### Maximum atomic spin moment and Fermi velocity in crystals that contain aluminium

Calculations with PBE in GPAW 26.7.0 gave the maximum atomic spin moment and Fermi velocity of 8 crystals that contain aluminium. The table shows the results.

| crystal | structure | max. spin moment of an atom (μB) | mean Fermi velocity (×10⁵ m/s) |
|---|---|---|---|
| AlCo | Pmmn | 0.17 | 2.090 |
| AlFePN | P3m1 | 3.20 | 2.735 |
| AlCo2Ir | P4/mmm | 1.10 | 2.755 |
| Ti2AlCu | P4/mmm | 0.33 | 2.957 |
| TiAlCoPt | Pmmm | 0.91 | 3.111 |
| MnAl2W | P4/mmm | 2.58 | 3.578 |
| MnAlNiPd | P4mm | 3.62 | 4.890 |
| MnAlAu2 | Heusler | 3.69 | 8.015 |

Of all crystals here, MnAlAu2 has the highest Fermi velocity, with 8.015 ×10⁵ m/s. At the other end is AlCo, with 2.090 ×10⁵ m/s. There is a trend between the maximum atomic spin moment and the Fermi velocity. Crystals with a larger maximum atomic spin moment mostly show a higher Fermi velocity. AlFePN and TiAlCoPt go against this trend. AlFePN has the larger maximum atomic spin moment of the two, 3.20 μB against 0.91 μB. Yet its Fermi velocity is lower: 2.735 ×10⁵ m/s against 3.111 ×10⁵ m/s.